## Calculated band gaps of crystals of space group Pmma

For 11 crystals of space group Pmma we tabulate the band gaps. These are computed results, obtained with HSE06 using VASP. Before these calculations, the structures were relaxed using r2SCAN, which is not the method used for the values here. Bear in mind that the mean atomic mass is a property of the formula alone and not an output of the calculations.

```json
[
  {"crystal": "Sr2SiGeO6", "mean atomic mass (u)": 37, "band gap (eV)": 2.78},
  {"crystal": "Sr2SO", "mean atomic mass (u)": 56, "band gap (eV)": 2.35},
  {"crystal": "Ba2SO", "mean atomic mass (u)": 81, "band gap (eV)": 2.30},
  {"crystal": "AgHgSI", "mean atomic mass (u)": 117, "band gap (eV)": 2.28},
  {"crystal": "Ca2SO", "mean atomic mass (u)": 32, "band gap (eV)": 2.05},
  {"crystal": "LaTiNO2", "mean atomic mass (u)": 47, "band gap (eV)": 1.77},
  {"crystal": "OsRe", "mean atomic mass (u)": 188, "band gap (eV)": 0.00},
  {"crystal": "PtW", "mean atomic mass (u)": 189, "band gap (eV)": 0.00},
  {"crystal": "Pb2SO", "mean atomic mass (u)": 116, "band gap (eV)": 0.00},
  {"crystal": "NbPt", "mean atomic mass (u)": 144, "band gap (eV)": 0.00},
  {"crystal": "CuAg", "mean atomic mass (u)": 86, "band gap (eV)": 0.00}
]
```

The band gap and the mean atomic mass tend to move in opposite directions: a larger band gap mostly goes with a lower mean atomic mass. The trend does not hold for Sr2SO and Ca2SO. Although the band gap of Sr2SO is larger (2.35 eV against 2.05 eV), its mean atomic mass of 56 u is higher than the 32 u of Ca2SO. Down the group the band gap does not move monotonically: Ca2SO 2.05 eV, Sr2SO 2.35 eV, Ba2SO 2.30 eV.